# Calculated maximum shift of a host atom, defect formation energy and outward shift of the neighbours for point defects in crystals that contain aluminium

Below are 14 point defects in crystals that contain aluminium. We calculated their maximum shift of a host atom, defect formation energy and outward shift of the neighbours with PET-MAD-S 1.6, using UPET.

| crystal | crystal structure | defect | max. shift of a host atom (Å) | defect formation energy (eV) | mean outward shift of neighbours (Å) |
|---|---|---|---|---|---|
| ScAlAg2 | Heusler | Al vacancy, cell of 31 atoms | 0.0 | 2.00 | -0.02 |
| Al4CuRu | R-3m | Ru-on-Cu antisite, cell of 24 atoms | 0.0 | -0.26 | 0.00 |
| Ti2TaAl5 | P4/mmm | Ta vacancy, cell of 31 atoms | 0.0 | 1.25 | -0.03 |
| Ca2Al7Cu | P4mm | Ca vacancy (next to 16 Al), cell of 39 atoms | 0.1 | 2.69 | -0.03 |
| Al3Pt2 | P-3m1 | Pt-on-Al antisite (6-fold site), −0.8% biaxial strain in the (0001) plane, cell of 45 atoms | 0.1 | 4.44 | 0.10 |
| AlIn3SbAs3 | R3m | Al-on-In antisite, cell of 32 atoms | 0.2 | -0.29 | -0.14 |
| Al2GaAs2P | P3m1 | Ga vacancy, cell of 23 atoms | 0.2 | 3.80 | -0.06 |
| YSc2AlN4 | P2/m | N vacancy (next to 1 Al, 3 Sc and 2 Y), cell of 31 atoms | 0.2 | 4.08 | 0.05 |
| ThAlRh | P-62m | Th vacancy, cell of 26 atoms | 0.2 | 3.78 | 0.01 |
| TaAl6Cu2Mo2 | Cm | Al vacancy (next to 6 Al, 2 Cu, 3 Mo and 1 Ta), cell of 32 atoms | 0.3 | 2.31 | -0.03 |
| AlGa3InSb5 | Imm2 | Ga vacancy (site 1 of 3), cell of 29 atoms | 0.3 | 2.53 | -0.30 |
| ZrHfAl4C5 | R3m | C vacancy (site 5 of 5), cell of 32 atoms | 0.4 | 0.80 | 0.07 |
| Al5GaP6 | Pm | P vacancy (site 6 of 6), cell of 23 atoms | 0.5 | 4.29 | -0.09 |
| AlIn7Sb2As6 | Pm | As vacancy (site 6 of 6), cell of 31 atoms | 0.8 | 2.65 | 0.02 |

The Pt-on-Al antisite in Al3Pt2 has the largest outward shift of the neighbours in the table, with 0.10 Å. The Ga vacancy in AlGa3InSb5 has the smallest outward shift of the neighbours, with -0.30 Å. Plot defect formation energy against outward shift of the neighbours for these crystals. The points show no clear pattern. 3 crystals in the table contain gallium. Their mean outward shift of the neighbours is -0.15 Å. For the others, the mean is 0.00 Å.